Listed below are 15 crystals that contain silver with their elastic constant C33, Debye temperature and Young's modulus. All values were computed with PBEsol using VASP 6.6.1.

| crystal | structure | C33 (GPa) | elastic Debye temperature (K) | Young's modulus (GPa) |
|---|---|---|---|---|
| TiAlAg | P6_3/mmc | 176.4 | 406.2 | 154.4 |
| AlCu2Ag | P-3m1 | 235.9 | 330.9 | 119.6 |
| ZrTiAg | P4/nmm | 190.3 | 305.9 | 115.9 |
| GaCoAgAu | P4mm | 161.7 | 252.4 | 114.3 |
| SrAgTeF | P4/nmm | 60.0 | 225.4 | 61.0 |
| AlAgSe2 | I-42d | 73.0 | 221.1 | 49.9 |
| AgAu | P4/mmm | 175.2 | 200.2 | 97.4 |
| Mg2InAgSe4 | I-42m | 58.3 | 198.1 | 39.0 |
| NaAgBr2 | P4/mmm | 63.1 | 180.4 | 32.8 |
| K2Ag2TeSe | P4mm | 42.3 | 179.8 | 34.7 |
| AgInTe2 | I-42d | 55.9 | 161.6 | 39.0 |
| AlAgHg2Te4 | I-42m | 56.5 | 160.9 | 42.5 |
| CdAg2SnTe4 | I-42m | 55.2 | 155.0 | 36.2 |
| AgBiPI | R3m | 63.8 | 145.0 | 34.5 |
| Ca2InAgSe4 | I-42m | 48.7 | 110.4 | 12.6 |

The Young's modulus and the Debye temperature broadly increase together across the table. An exception is AlAgHg2Te4. With a higher Young's modulus than NaAgBr2 (42.5 GPa and 32.8 GPa), it has the lower Debye temperature (160.9 K and 180.4 K). The highest Debye temperature in the table belongs to TiAlAg (406.2 K), the lowest to Ca2InAgSe4 (110.4 K). Dividing the table by whether the crystals contain aluminium gives 4 crystals with a mean Debye temperature of 279.8 K and a remainder with a mean of 192.2 K.

Calculations of this kind do not show whether all of these crystals can be made. Some exist only on paper.